All values below come from PBEsol calculations in VASP and give the ionisation energy, minimum direct gap and electron affinity of 15 films that contain mercury.

```
crystal              crystal structure                    film  ionisation energy (eV)  minimum direct gap (eV)  electron affinity (eV)
CdHg4S5(11-20)                     R3m                   4.1 Å                     5.6                    1.358                   4.214
Hg3SeS2(100)                     I-4m2                   4.2 Å                     5.4                    1.133                   4.262
Zn4HgTe2Se3(11-20)                 R3m                   4.2 Å                     5.5                    2.113                   3.423
Zn5Cd3Hg2O10(11-20)                  –  8 Å, Hg at the surface                     6.1                    1.058                   5.084
Cd2HgF6(100)                      Immm                   5.8 Å                     7.2                    1.985                   5.175
Cd2HgS3(11-20)                    P3m1                   6.2 Å                     5.7                    1.405                   4.333
Hg5Te4Se(010)                       Cm                   4.6 Å                     5.1                    1.264                   3.820
Zn4HgS5(11-20)                     R3m                   7.7 Å                     6.0                    1.837                   4.113
CdHg4Te5(100)                    I-4m2                   9.2 Å                     5.0                    0.695                   4.267
HgSe(110)                  zinc blende                   4.3 Å                     5.3                    1.123                   4.202
CdHgTeSe(11-20)                   P3m1                   8.9 Å                     5.4                    1.004                   4.437
Zn3Hg2S5(11-20)                      –   8 Å, S at the surface                     5.9                    1.517                   4.364
HgTe(10-10)                     P3_221                  13.0 Å                     4.9                    0.877                   4.050
Hg2TeSe(11-20)                    P3m1                  11.2 Å                     5.1                    0.491                   4.634
Hg5TeSe2S2(100)                   Imm2                   4.3 Å                     5.1                    0.862                   4.280
```

As a rule, where the ionisation energy is higher, the minimum direct gap is larger too. Exceptions exist, among them Zn5Cd3Hg2O10(11-20) and Zn4HgTe2Se3(11-20). The ionisation energy of Zn5Cd3Hg2O10(11-20) is higher (6.1 eV versus 5.5 eV), while its minimum direct gap is smaller (1.058 eV versus 2.113 eV). Of all entries, Zn4HgTe2Se3(11-20) has the largest minimum direct gap, 2.113 eV, and Hg2TeSe(11-20) the smallest, 0.491 eV. Averaged over the 4 crystals that contain zinc, the minimum direct gap is 1.631 eV. The others average 1.109 eV.